**Point defects in crystals that contain sulfur compared by gap between filled and empty levels and maximum shift of a host atom**

The table below lists the gap between filled and empty levels and maximum shift of a host atom of 8 point defects in crystals that contain sulfur, as calculated with PBE+D3(BJ) in VASP.

| crystal | crystal structure | defect | gap between filled and empty levels (eV) | max. shift of a host atom (Å) |
|---|---|---|---|---|
| GaInSeS | P-3m1 | Ga vacancy, cell of 31 atoms | 0.00 | 1.207 |
| AlPSe2S2 | P-4 | P vacancy, cell of 23 atoms | 0.00 | 0.753 |
| Mo2TeS3 | P3m1 | Cu interstitial, cell of 25 atoms | 0.00 | 0.221 |
| W2SeS3 | P3m1 | W vacancy (site 2 of 4), cell of 35 atoms | 0.00 | 0.121 |
| W2MoSe2S4 | Cm | Se-on-S antisite (site 1 of 4), cell of 27 atoms | 0.81 | 0.034 |
| Sn4SeS7 | Pm | Se-on-S antisite (site 7 of 7), cell of 24 atoms | 0.80 | 0.030 |
| ZrHfS4 | P2/m | Zr-on-Hf antisite, cell of 24 atoms | 0.69 | 0.020 |
| ZrHf2S6 | R-3 | Hf-on-Zr antisite, cell of 36 atoms | 0.79 | 0.020 |

On the whole, the gap between filled and empty levels is smaller where the maximum shift of a host atom is larger, though the tendency is not without exceptions. Compare the Se-on-S antisite in W2MoSe2S4 with the Zr-on-Hf antisite in ZrHfS4. The maximum shift of a host atom of the Se-on-S antisite in W2MoSe2S4 is 0.034 Å, that of the Zr-on-Hf antisite in ZrHfS4 0.020 Å, and yet the gap between filled and empty levels of the Se-on-S antisite in W2MoSe2S4 (0.81 eV) is larger than that of the Zr-on-Hf antisite in ZrHfS4 (0.69 eV).